Here are 9 films that contain phosphorus with their surface energy, work function and mean nearest-neighbour distance. The values come from r2SCAN calculations run in the unnamed code.

| crystal | crystal structure | film | surface energy (J/m²) | work function (eV) | mean nearest-neighbour distance (Å) |
|---|---|---|---|---|---|
| Ba2Sr2P2O(100) | I4/mmm | 7.2 Å | 0.911 | 2.521 | 2.76 |
| Sr2SnBiP2(110) | P4mm | 6.3 Å | 0.398 | 3.816 | 2.68 |
| SrPdP(11-20) | P6_3/mmc | 8.2 Å | 1.123 | 3.522 | 2.59 |
| CaZnNiP2(100) | I-4m2 | 7.7 Å | 0.868 | 3.634 | 2.39 |
| NbNi4P2(001) | P4_2/mnm | 8.8 Å | 2.213 | 4.702 | 2.26 |
| NiAsP(010) | Pca2_1 | 11.1 Å | 0.873 | 4.840 | 2.25 |
| GaNi7P2(100) | I4/mmm | 7.2 Å | 1.848 | 4.690 | 2.23 |
| ZnP2(010) | Pna2_1 | 10.2 Å | 1.264 | 4.802 | 2.23 |
| Cu2PS4(101) | I-42m | 13.8 Å | 0.279 | 5.875 | 2.10 |

There is a general tendency for the mean nearest-neighbour distance to be smaller where the work function is larger, with some exceptions. One exception is NiAsP(010) compared with GaNi7P2(100): the work function of NiAsP(010) is larger (4.840 eV against 4.690 eV), but its mean nearest-neighbour distance is larger, at 2.25 Å against 2.23 Å. The mean work function is 3.286 eV among the 3 crystals that contain strontium and 4.757 eV among the remaining ones. Cu2PS4(101) has the largest work function in the table (5.875 eV), and Ba2Sr2P2O(100) has the smallest work function (2.521 eV).